The numbers below are calculated, not measured. They give minimum direct gaps for 13 crystals that contain aluminium, from r2SCAN runs in the unnamed plane-wave code. I didn't relax the structures with the method used here. They had been relaxed with PBEsol beforehand. I didn't calculate the mean atomic mass. It's taken from the formula of each crystal.

```json
[
  {"crystal": "AlInO3 (P6_3/mmc)", "minimum direct gap (eV)": 3.305, "mean atomic mass (u)": 38.0},
  {"crystal": "Ga3AlN4 (Cm)", "minimum direct gap (eV)": 2.888, "mean atomic mass (u)": 36.5},
  {"crystal": "NbAlO4 (P-4m2)", "minimum direct gap (eV)": 2.663, "mean atomic mass (u)": 30.6},
  {"crystal": "Al2GaInP4 (R3m)", "minimum direct gap (eV)": 1.758, "mean atomic mass (u)": 45.3},
  {"crystal": "Al5As2P3 (Imm2)", "minimum direct gap (eV)": 1.650, "mean atomic mass (u)": 37.8},
  {"crystal": "Al3Ga2Sb5 (C2)", "minimum direct gap (eV)": 1.435, "mean atomic mass (u)": 82.9},
  {"crystal": "GaAlAs2 (R3m)", "minimum direct gap (eV)": 1.353, "mean atomic mass (u)": 61.6},
  {"crystal": "AlGaIn2As2P2 (Fmm2)", "minimum direct gap (eV)": 1.243, "mean atomic mass (u)": 67.3},
  {"crystal": "Sc3Al2GaN6 (C2/m)", "minimum direct gap (eV)": 1.192, "mean atomic mass (u)": 28.5},
  {"crystal": "Al4SbP3 (R3m)", "minimum direct gap (eV)": 1.108, "mean atomic mass (u)": 40.3},
  {"crystal": "Al2GaBSb2As2 (Cm)", "minimum direct gap (eV)": 0.474, "mean atomic mass (u)": 66.0},
  {"crystal": "NbMnAlCo (F-43m)", "minimum direct gap (eV)": 0.429, "mean atomic mass (u)": 58.4},
  {"crystal": "Al8TeSe3O8 (C2/m)", "minimum direct gap (eV)": 0.266, "mean atomic mass (u)": 35.4}
]
```

AlInO3 has the largest minimum direct gap, at 3.305 eV. Al8TeSe3O8 has the smallest, at 0.266 eV. Minimum direct gap and mean atomic mass don't seem related here. Neither one tells you much about the other.